**Calculated elastic constant C33 and formation energy for crystals that contain sulfur**

The table lists elastic constant C33 and formation energy for 14 crystals that contain sulfur, all calculated with MACE-MPA-0 in MACE 0.3.16.

| crystal | C33 (GPa) | formation energy (eV/atom) |
|---|---|---|
| Co3PtSiS2 (R-3m) | 133 | -0.1197 |
| Fe3Ru3S8 (R-3m) | 188 | -0.2950 |
| Sn3Te2S (P-3m1) | 54 | -0.3313 |
| Zn2Hg2SeS3 (P3m1) | 102 | -0.4291 |
| Cd3HgTe2S2 (P3m1) | 65 | -0.4339 |
| ZnPb3S4 (R-3m) | 89 | -0.4757 |
| Zn8TeSe3S4 (P3m1) | 115 | -0.7095 |
| CdZnS2 (I-42d) | 75 | -0.7249 |
| Zn5CdSeS5 (P3m1) | 124 | -0.7536 |
| LiAlS2 (P3m1) | 66 | -1.1385 |
| Sc3Sb2S (P-3m1) | 113 | -1.2028 |
| BaRuSO2 (P4/mmm) | 101 | -1.2767 |
| Sc2AsS (R-3m) | 142 | -1.6420 |
| ScBiSO2 (I4mm) | 142 | -2.0080 |

In this set, elastic constant C33 and formation energy appeared unrelated.